Calculated gap between filled and empty levels and maximum atomic spin moment for point defects in crystals that contain silicon

This log entry collects the gap between filled and empty levels and maximum atomic spin moment of 18 point defects in crystals that contain silicon, calculated at the HSE06@PBE level in GPAW. The geometries used here come from an earlier relaxation with PBE.

| crystal | crystal structure | defect | gap between filled and empty levels (eV) | max. spin moment of an atom (μB) |
|---|---|---|---|---|
| NaGaSi2O6 | C2/c | 12.5% Sb | 1.157 | 0.20 |
| ZrSiC2 | P3m1 | La-doped, cell of 32 atoms | 0.619 | 0.18 |
| MgSiN2 | Pna2_1 | N vacancy (site 1 of 2), cell of 31 atoms | 1.231 | 0.14 |
| Si3Ge3N8 | P-6 | C-doped, cell of 28 atoms | 1.894 | 0.23 |
| Si2GeO6 | C2 | Ge vacancy, cell of 35 atoms | 2.417 | 0.51 |
| SiGeN2O | Cm | C-doped, cell of 30 atoms | 2.727 | 0.26 |
| Si5SnC6 | P3m1 | C interstitial, cell of 37 atoms | 1.146 | 0.24 |
| NaLiSi2Ge2N6 | Cm | 16.7% C | 1.792 | 0.23 |
| SnSiO4 | Cmmm | 12.5% N, +3% biaxial strain in the (010) plane | 2.685 | 0.32 |
| SiO2 | P4_12_12 | 12.5% Sb | 1.853 | 0.18 |
| Si5GeN8 | I-4 | N vacancy (next to 1 Ge and 2 Si), cell of 27 atoms | 1.021 | 0.17 |
| Si3SnO8 | Immm | Ag-doped, cell of 48 atoms | 1.359 | 0.40 |
| SiGeS4 | I-4 | Bi-doped, cell of 30 atoms | 0.749 | 0.12 |
| SiGeO4 | C2 | P-doped, cell of 36 atoms | 2.716 | 0.32 |
| Hf2SiGeO8 | I-4 | 12.5% N | 2.818 | 0.28 |
| ZrSi2N4 | Pm | 6.25% O | 1.359 | 0.22 |
| Si3N4 | P6_3/m | 6.25% C | 1.919 | 0.23 |
| SiCO4 | C222_1 | 6.25% N | 3.044 | 0.29 |

Of all entries, the Ge vacancy in Si2GeO6 comes out with the largest maximum atomic spin moment (0.51 μB) and Bi-doped SiGeS4 with the smallest maximum atomic spin moment (0.12 μB). Set side by side, gap between filled and empty levels and maximum atomic spin moment mostly move in the same direction, a larger gap between filled and empty levels going with a larger maximum atomic spin moment. Not every pair follows the tendency. The gap between filled and empty levels of SiO2 with 12.5% Sb is larger than that of the C interstitial in Si5SnC6 (1.853 eV versus 1.146 eV), while its maximum atomic spin moment of 0.18 μB is smaller than the 0.24 μB of the C interstitial in Si5SnC6. Averaged over the 9 crystals that contain oxygen, the maximum atomic spin moment is 0.31 μB. The remaining crystals average 0.20 μB.